**The minimum direct gaps of crystals that contain oxygen**

For 6 crystals that contain oxygen, the minimum direct gaps given below were calculated with r2SCAN+D4 using VASP 6.6.1. The geometries used here come from an earlier relaxation with PBE. Unlike the other columns, the mean atomic mass derives from the formula rather than from the calculations.

| crystal | mean atomic mass (u) | minimum direct gap (eV) |
|---|---|---|
| Cu2O (Pn-3m) | 47.70 | 0.69 |
| MgO (zinc blende) | 20.15 | 4.15 |
| LaCuSO (P4/nmm) | 62.63 | 1.99 |
| Cs6I4O (R-3c) | 120.10 | 2.23 |
| SiO2 (P4_12_12) | 20.03 | 6.13 |
| SiSbAsO7 (P6_3) | 33.68 | 2.67 |

Among the crystals listed, SiO2 has the largest minimum direct gap, at 6.13 eV, and Cu2O the smallest minimum direct gap, at 0.69 eV. A higher mean atomic mass tends to go with a smaller minimum direct gap, although not in every case. One departure from the trend concerns Cs6I4O and Cu2O. The mean atomic mass is 120.10 u for Cs6I4O and 47.70 u for Cu2O, while the minimum direct gap is 2.23 eV and 0.69 eV respectively, so the minimum direct gap of Cs6I4O is larger.